The table below lists the ionisation energy and band gap of 9 films with (010) faces, calculated with LDA in CP2K. All calculations started from structures that had been relaxed with PBEsol.

| crystal | crystal structure | film | ionisation energy (eV) | band gap (eV) |
|---|---|---|---|---|
| Sc3AlN4(010) | C2/m | 4.6 Å | 3.89 | 0.3 |
| Ag2Te(010) | P2_1/c | 4.4 Å | 4.46 | 0.2 |
| Sc2InN3(010) | Immm | 9.1 Å | 4.48 | 1.1 |
| Ge5Te2Se2S(010) | Cm | 8.0 Å | 4.93 | 0.7 |
| Ga2InAsP2(010) | Imm2 | 12.0 Å | 5.14 | 0.5 |
| AlBN2(010) | Pmc2_1 | 15.0 Å | 5.44 | 2.1 |
| Al3InN4(010) | Cm | 4.8 Å | 5.51 | 1.1 |
| AlB3As2P2(010) | Cm | 3.4 Å | 5.60 | 1.3 |
| GeSe2(010) | Fdd2 | 21.6 Å | 5.82 | 1.3 |

In most cases, the crystals with the larger band gap also showed the higher ionisation energy. Sc2InN3(010) and Ga2InAsP2(010) went against the tendency. The band gap was larger for Sc2InN3(010) (1.1 eV) than for Ga2InAsP2(010) (0.5 eV), while the ionisation energy of Sc2InN3(010) (4.48 eV) was lower than that of Ga2InAsP2(010) (5.14 eV). At the top of the range for ionisation energy was GeSe2(010) with 5.82 eV. At the bottom was Sc3AlN4(010) with 3.89 eV.